Films with (0001) faces compared by electron affinity, minimum direct gap and ionisation energy

The table lists the electron affinity, minimum direct gap and ionisation energy of 9 films with (0001) faces, calculated with HSE06 in VASP. We use crystal structures that PBEsol relaxed beforehand.

| crystal | crystal structure | film | electron affinity (eV) | minimum direct gap (eV) | ionisation energy (eV) |
|---|---|---|---|---|---|
| Ge4F(0001) | – | 13 Å, H-capped, F at the surface | 6.62 | 0.84 | 7.463 |
| Li3Bi(0001) | P6_3/mmc | 4.2 Å | 1.92 | 1.34 | 3.256 |
| Ba3GaN3(0001) | – | 8 Å, Ga at the surface | 1.98 | 1.53 | 3.362 |
| Ge3N4(0001) | P6_3/m | 6.2 Å | 4.70 | 2.35 | 7.045 |
| SnO2(0001) | P3_221 | 6.3 Å | 6.07 | 2.94 | 9.012 |
| SiO2(0001) | P3_121 | 12.7 Å | 4.16 | 5.50 | 9.592 |
| Al3GaO6(0001) | – | 9 Å, Ga at the surface | 1.94 | 5.60 | 7.539 |
| Sc2O3(0001) | P-3m1 | 5.5 Å | 2.44 | 5.72 | 8.105 |
| Al2O3(0001) | R-3c | 6.5 Å | 1.60 | 6.79 | 8.361 |

Crystals with a higher ionisation energy mostly have a larger minimum direct gap as well. Ge4F(0001) runs against this tendency: its ionisation energy is higher than that of Ba3GaN3(0001) (7.463 eV against 3.362 eV), yet its minimum direct gap is smaller (0.84 eV against 1.53 eV). Of all entries, SiO2(0001) has the highest ionisation energy, at 9.592 eV, and Li3Bi(0001) the lowest ionisation energy, at 3.256 eV. The 5 crystals that contain oxygen have a mean ionisation energy of 8.522 eV, the others a mean of 5.282 eV.